For 8 crystals of space group I-42d we computed the band gaps with mTASK in VASP, and the results are collected in the table. The crystal structures were relaxed beforehand with HSE06, a different method from the one used for these values. We list the mean atomic mass as well, but it is fixed by the formula and not computed in these runs.

| crystal | band gap (eV) | mean atomic mass (u) |
|---|---|---|
| InCuTe2 | 0.8 | 108 |
| AgInTe2 | 1.0 | 119 |
| MgSnAs2 | 1.9 | 73 |
| CdSiP2 | 2.3 | 51 |
| MgSiAs2 | 2.4 | 51 |
| MgGeP2 | 2.5 | 40 |
| AlAgSe2 | 3.0 | 73 |
| GeS2 | 3.9 | 46 |

The largest band gap belongs to GeS2 (3.9 eV), the smallest band gap to InCuTe2 (0.8 eV). Crystals with a larger band gap tend to have a lower mean atomic mass, though this is not a strict rule. Compare AlAgSe2 with CdSiP2. Although AlAgSe2 has a larger band gap (3.0 eV versus 2.3 eV), its mean atomic mass is higher (73 u versus 51 u).